Here are density of states near the Fermi level, net spin moment per atom, formation energy and degree of spin polarisation near the Fermi level for 9 crystals of four elements. All values come from r2SCAN calculations run in GPAW 26.7.0.

```json
[
  {"crystal": "La2AlRuO6", "structure": "P4/mmm", "DOS within 0.2 eV of the Fermi level (states/eV per atom)": 0.2, "net moment per atom (μB)": 0.10, "formation energy (eV/atom)": -2.92, "degree of spin polarisation (%)": 73},
  {"crystal": "Sr2HfRuO6", "structure": "I4/m", "DOS within 0.2 eV of the Fermi level (states/eV per atom)": 0.3, "net moment per atom (μB)": 0.20, "formation energy (eV/atom)": -2.84, "degree of spin polarisation (%)": 100},
  {"crystal": "InCoAgAu", "structure": "F-43m", "DOS within 0.2 eV of the Fermi level (states/eV per atom)": 0.4, "net moment per atom (μB)": 0.47, "formation energy (eV/atom)": 0.10, "degree of spin polarisation (%)": 30},
  {"crystal": "Al4CoPtIr2", "structure": "Cmmm", "DOS within 0.2 eV of the Fermi level (states/eV per atom)": 0.2, "net moment per atom (μB)": 0.15, "formation energy (eV/atom)": -0.90, "degree of spin polarisation (%)": 42},
  {"crystal": "Co5IrWMo", "structure": "Amm2", "DOS within 0.2 eV of the Fermi level (states/eV per atom)": 0.5, "net moment per atom (μB)": 0.46, "formation energy (eV/atom)": 0.01, "degree of spin polarisation (%)": 13},
  {"crystal": "Ti2Cu5AgW2", "structure": "P4mm", "DOS within 0.2 eV of the Fermi level (states/eV per atom)": 0.4, "net moment per atom (μB)": 0.06, "formation energy (eV/atom)": 0.13, "degree of spin polarisation (%)": 9},
  {"crystal": "MnFe2PdPt2", "structure": "P4/mmm", "DOS within 0.2 eV of the Fermi level (states/eV per atom)": 0.6, "net moment per atom (μB)": 1.92, "formation energy (eV/atom)": -0.34, "degree of spin polarisation (%)": 53},
  {"crystal": "Zr2HfVN4", "structure": "Pmm2", "DOS within 0.2 eV of the Fermi level (states/eV per atom)": 0.3, "net moment per atom (μB)": 0.27, "formation energy (eV/atom)": -1.75, "degree of spin polarisation (%)": 7},
  {"crystal": "BaSrCo2O6", "structure": "P4/mmm", "DOS within 0.2 eV of the Fermi level (states/eV per atom)": 0.6, "net moment per atom (μB)": 0.59, "formation energy (eV/atom)": -1.87, "degree of spin polarisation (%)": 64}
]
```

There is a general tendency for a larger net spin moment per atom to come with a higher density of states near the Fermi level. Sr2HfRuO6 and Ti2Cu5AgW2 don't fit this. The net spin moment per atom of Sr2HfRuO6 is larger (0.20 μB vs. 0.06 μB), but its density of states near the Fermi level of 0.3 states/eV per atom is lower than the 0.4 states/eV per atom of Ti2Cu5AgW2.